Calculations with PBE+D3(BJ), performed in CP2K 2026.2, provide the band gap and effective hole mass of the 18 crystals of four elements tabulated below. Prior to these calculations, the structures had been relaxed with PBE.

| crystal | structure | band gap (eV) | hole mass (mₑ) |
|---|---|---|---|
| Al2GaInSb4 | P-4m2 | 0.3 | 0.060 |
| ZnCd3TeSe3 | R3m | 0.5 | 0.154 |
| Zn3CdTe2Se2 | Cmm2 | 0.6 | 0.166 |
| Zn5Te2Se2S | R3m | 0.4 | 0.187 |
| Al4Sb2AsP | P-42m | 0.7 | 0.202 |
| Al3Ga2As3P2 | Cm | 1.5 | 0.213 |
| AlIn3B2P6 | Cm | 0.4 | 0.218 |
| Al3Ga2AsP4 | R3m | 1.2 | 0.257 |
| B4Sb2AsP | P-42m | 0.8 | 0.266 |
| Al8GaInAs10 | Cm | 1.2 | 0.396 |
| Na4CuAuP2 | C2/m | 0.5 | 0.423 |
| Al8GaInP10 | Cm | 1.6 | 0.477 |
| GaIn2BiSe6 | R3 | 0.7 | 0.565 |
| LaLuAl2O6 | R32 | 5.1 | 0.949 |
| Si6GeSnO16 | Fmmm | 3.3 | 1.371 |
| SiGe2SnO8 | Pmmm | 1.3 | 1.452 |
| Ga2Tl2SeS3 | Pm | 1.0 | 1.496 |
| Lu4AlGa3O12 | R3 | 3.0 | 2.024 |

Among the entries, Lu4AlGa3O12 has the largest effective hole mass, at 2.024 mₑ, and Al2GaInSb4 has the smallest effective hole mass, at 0.060 mₑ. Crystals with a larger band gap tend to have a larger effective hole mass as well, although the relation is not strict.

Against this tendency, Al3Ga2As3P2 has a larger band gap than GaIn2BiSe6 (1.5 eV and 0.7 eV) but a smaller effective hole mass (0.213 mₑ and 0.565 mₑ). Another case of this kind concerns Al8GaInP10 and Ga2Tl2SeS3. The band gap of Al8GaInP10, at 1.6 eV, is larger than the 1.0 eV found for Ga2Tl2SeS3. Nevertheless, its effective hole mass is smaller, with 0.477 mₑ compared with 1.496 mₑ. Separating out the 4 crystals that contain oxygen gives a mean effective hole mass of 1.449 mₑ for this subset and 0.363 mₑ for the others.